### Lattice parameter c and effective electron mass of crystals of space group P31c that contain nitrogen

Below are the lattice parameter c and effective electron mass of 6 crystals of space group P31c that contain nitrogen. All values were calculated with r2SCAN using VASP.

| crystal | c (Å) | electron mass (mₑ) |
|---|---|---|
| Si3N4 | 5.6188 | 0.69 |
| Si3Ge3N8 | 5.7848 | 0.37 |
| Ge3N4 | 5.9460 | 0.26 |
| Hf3Si3N8 | 6.0734 | 1.71 |
| Zr3Si3N8 | 6.1032 | 1.67 |
| Sn3N4 | 6.5887 | 0.12 |

None of the other crystals reaches the effective electron mass of Hf3Si3N8, which is 1.71 mₑ, and none goes below that of Sn3N4, which is 0.12 mₑ. We see no clear relation between the lattice parameter c and the effective electron mass in this table.